PBEsol calculations in Quantum ESPRESSO supplied the maximum atomic spin moment and gap between filled and empty levels of the 8 point defects in crystals that contain germanium in the following table.

<table>
<tr><th>crystal</th><th>crystal structure</th><th>defect</th><th>max. spin moment of an atom (μB)</th><th>gap between filled and empty levels (eV)</th></tr>
<tr><td>GeO2</td><td>P3_121</td><td>Ge vacancy, cell of 26 atoms</td><td>0.83</td><td>0.37</td></tr>
<tr><td>Mg2TiGeO6</td><td>R3</td><td>Al-doped, cell of 40 atoms</td><td>0.10</td><td>0.00</td></tr>
<tr><td>GeSnO4</td><td>P-42_1m</td><td>12.5% V</td><td>0.78</td><td>0.34</td></tr>
<tr><td>Ge2SnN4</td><td>R3m</td><td>Ga-doped, cell of 28 atoms</td><td>0.08</td><td>0.00</td></tr>
<tr><td>MgGa2GeN4</td><td>Pmm2</td><td>Mg-on-Ge antisite, cell of 32 atoms</td><td>0.00</td><td>0.00</td></tr>
<tr><td>Ti3GeO8</td><td>C222</td><td>4.17% N</td><td>0.50</td><td>0.49</td></tr>
<tr><td>LiTaGeO5</td><td>C2/c</td><td>Ta-on-Ge antisite, cell of 32 atoms</td><td>0.12</td><td>0.00</td></tr>
<tr><td>SiGeO4</td><td>Cm</td><td>16.7% B</td><td>0.23</td><td>0.20</td></tr>
</table>

On the whole, the maximum atomic spin moment is larger where the gap between filled and empty levels is larger. A departure from this is found for Ti3GeO8 with 4.17% N and the Ge vacancy in GeO2. Although the gap between filled and empty levels of Ti3GeO8 with 4.17% N is larger (0.49 eV versus 0.37 eV), its maximum atomic spin moment is smaller (0.50 μB versus 0.83 μB).